### Calculated elastic constant C44, elastic constant C33 and longitudinal speed of sound of crystals that contain sulfur

We begin with a table of 10 crystals that contain sulfur, giving the elastic constant C44, elastic constant C33 and longitudinal speed of sound of each as calculated with MACE-MPA-0 in the program MACE.

| crystal | structure | C44 (GPa) | C33 (GPa) | longitudinal speed of sound (km/s) |
|---|---|---|---|---|
| HfWS4 | I-4 | 7.86 | 26.7 | 2.4 |
| Hg3Te2S | I-4m2 | 20.59 | 47.9 | 2.8 |
| Mg3Te2S | I-4m2 | 19.11 | 54.9 | 4.4 |
| RbInS2 | I4/mcm | 8.49 | 87.8 | 3.1 |
| CdSnSeS | P4/mmm | 15.76 | 95.6 | 3.6 |
| LiBS2 | I-42d | 54.14 | 97.5 | 7.6 |
| BaSnSO2 | P4/mmm | 34.31 | 102.1 | 4.9 |
| GaInS3 | R-3 | 15.69 | 124.8 | 4.9 |
| MnNiS2 | R-3m | 42.56 | 144.4 | 5.2 |
| FeBiSO2 | P4mm | 23.25 | 159.2 | 5.0 |

The elastic constant C33 is highest for FeBiSO2 (159.2 GPa) and lowest for HfWS4 (26.7 GPa). Crystals with a higher elastic constant C33 tend, on the whole, to have a higher longitudinal speed of sound as well. Compare GaInS3 with LiBS2: GaInS3 has the higher elastic constant C33, 124.8 GPa as against 97.5 GPa, and yet its longitudinal speed of sound (4.9 km/s) is lower than that of LiBS2 (7.6 km/s). The elastic constant C33 hardly distinguishes CdSnSeS (95.6 GPa) from LiBS2 (97.5 GPa), yet their longitudinal speeds of sound differ markedly, at 3.6 km/s and 7.6 km/s.